## Results for crystals that contain oxygen: transverse speed of sound, elastic constant C44 and elastic constant C11

The table below lists the transverse speed of sound, elastic constant C44 and elastic constant C11 of 15 crystals that contain oxygen, calculated with MACE-MPA-0 in MACE 0.3.16.

\begin{tabular}{lrrr}
\hline
crystal & transverse speed of sound (km/s) & C44 (GPa) & C11 (GPa) \\
\hline
Ba2HfTiO6 (Fm-3m) & 3.7 & 102 & 282 \\
MgAl4HgO8 (F-43m) & 3.7 & 97 & 229 \\
SrTi2SnO6 (Fm-3m) & 4.2 & 97 & 311 \\
CaLaTi2O6 (Fm-3m) & 4.3 & 85 & 345 \\
MgScGaO4 (R3m) & 3.9 & 69 & 242 \\
Ba2GePbO6 (P4/mmm) & 3.1 & 68 & 227 \\
HfZn2O4 (spinel) & 2.5 & 60 & 181 \\
Lu3MgO (Pm-3m) & 2.1 & 54 & 109 \\
LiScPb2O6 (P-31m) & 2.9 & 54 & 227 \\
MgTi4CoO8 (F-43m) & 3.3 & 51 & 236 \\
Sr2AlO4 (I4/mmm) & 3.3 & 51 & 169 \\
WO3 (P6/mmm) & 4.0 & 50 & 333 \\
CdO (rock salt) & 2.3 & 42 & 179 \\
K2SrC2O6 (R-3m) & 2.7 & 13 & 100 \\
ScBiTeO2 (I4mm) & 1.9 & 11 & 132 \\
\hline
\end{tabular}

In most cases, the crystals with the higher transverse speed of sound also showed the higher elastic constant C11. Sr2AlO4 and LiScPb2O6 went against the tendency. The transverse speed of sound was higher for Sr2AlO4 (3.3 km/s) than for LiScPb2O6 (2.9 km/s), while the elastic constant C11 of Sr2AlO4 (169 GPa) was lower than that of LiScPb2O6 (227 GPa).